**Table of effective hole mass, effective electron mass and band gap for crystals that contain oxygen**

The table contains 6 crystals that contain oxygen together with their effective hole mass, effective electron mass and band gap, which were calculated with PBE in CP2K. For the geometry, structures that had previously been relaxed with r2SCAN+rVV10 were used. Unlike the other columns, the mean atomic mass did not come from the calculations, since it follows from the formula alone.

\begin{tabular}{lrrrrr}
\hline
crystal & structure & mean atomic mass (u) & hole mass (mₑ) & electron mass (mₑ) & band gap (eV) \\
\hline
MgCd2Pb3O6 & Imm2 & 80.56 & 1.019 & 0.3 & 0.335 \\
MgCdPb2O4 & I4mm & 76.89 & 1.059 & 0.3 & 0.343 \\
CrClO & Pmmn & 34.48 & 0.958 & 1.4 & 0.843 \\
Mg5CdPb6O12 & I4mm & 69.55 & 1.090 & 0.3 & 1.177 \\
TaPb2BiO6 & Pmm2 & 90.03 & 1.313 & 0.5 & 1.264 \\
Ca2TaBiO6 & Pmm2 & 56.61 & 1.137 & 2.0 & 1.432 \\
\hline
\end{tabular}

When the crystals were compared, those with a larger band gap mostly also had a larger effective hole mass. The trend was broken by CrClO and MgCd2Pb3O6: although the band gap of CrClO (0.843 eV) was larger than that of MgCd2Pb3O6 (0.335 eV), its effective hole mass (0.958 mₑ) was smaller than that of MgCd2Pb3O6 (1.019 mₑ). TaPb2BiO6 came out with the largest effective hole mass, 1.313 mₑ, and CrClO with the smallest effective hole mass, 0.958 mₑ.

Band gaps calculated with PBE are usually smaller than measured ones.